### Calculated net spin moments per atom of crystals that contain manganese

This entry covers 17 crystals that contain manganese. Their net spin moments per atom were calculated with LDA, using CP2K 2026.2. All calculations start from structures that had been relaxed with PBE. Unlike the other columns, the mean atomic mass follows directly from the formula.

| crystal | mean atomic mass (u) | net moment per atom (μB) |
|---|---|---|
| MnFe6Co (I4/mmm) | 56.12 | 2.234 |
| Mn5CdSe6 (C2/m) | 71.74 | 1.966 |
| Mn2FeSn (Ama2) | 71.11 | 1.589 |
| Mn2FeGe (Ama2) | 59.59 | 1.352 |
| MnNi3 (Cu3Au type) | 57.75 | 1.227 |
| MnNi2Ge (Heusler) | 61.24 | 1.009 |
| MnIn2Ni (P4/mmm) | 85.82 | 0.831 |
| MnNiP (P-62m) | 48.20 | 0.819 |
| Sc2MnSe4 (spinel) | 65.82 | 0.714 |
| MnGe3Se2S2 (Imm2) | 61.86 | 0.624 |
| CaMnO3 (Pnma) | 28.60 | 0.600 |
| K2MgMnF6 (C2/m) | 27.14 | 0.500 |
| Zr6MnTe2 (P-62m) | 95.28 | 0.159 |
| MgMnS2 (C2/m) | 35.84 | 0.000 |
| Mn2AsCl (P-6m2) | 55.06 | 0.000 |
| MnPbTe2 (C2/m) | 129.33 | 0.000 |
| MnS (NiAs type) | 43.50 | 0.000 |

The mean atomic mass hardly separates MnFe6Co (56.12 u) from Mn2AsCl (55.06 u). The net spin moment per atom does, with 2.234 μB against 0.000 μB. Knowing the mean atomic mass of a crystal in this table says little about its net spin moment per atom. Averaged over the 3 crystals that contain iron, the net spin moment per atom is 1.725 μB. Averaged over all others, it is 0.604 μB.